**Band gaps for a set of crystals that contain strontium**

Here are calculated values for 15 crystals that contain strontium, covering band gaps, obtained with r2SCAN using VASP. These calculations start from structures that had already been relaxed with PBE. The mean atomic mass given in the table is derived from the formula alone.

```
crystal     structure  band gap (eV)  mean atomic mass (u)
Cs2Ba3Sr3         R3m           0.00                117.58
BaSrTi2O6         R3m           2.67                 41.67
SrZrO3         I4/mcm           4.16                 45.37
Ba2SrHf3O9     P4/mmm           4.13                 69.45
Sr2TiNbO6        I4/m           0.00                 41.20
SrZr2PbO6        Pmm2           3.77                 57.33
Sr2MnO3          Immm           0.00                 46.36
SrMg2          I4/mmm           0.00                 45.41
Ba3SrCl4O2         Cm           3.87                 67.34
SrRuN2         P4/nmm           0.00                 54.18
BaSr2Hf3O9      P-3m1           4.20                 66.14
SrPbO3           Cmcm           1.08                 68.56
BaSrZr2O6        Cmmm           3.66                 50.34
SrAg2As2       I4/mmm           0.00                 90.64
SrTi2SnSe6     P4/mmm           0.00                 77.59
```

Comparing the band gap with the mean atomic mass row by row, no consistent pattern shows up.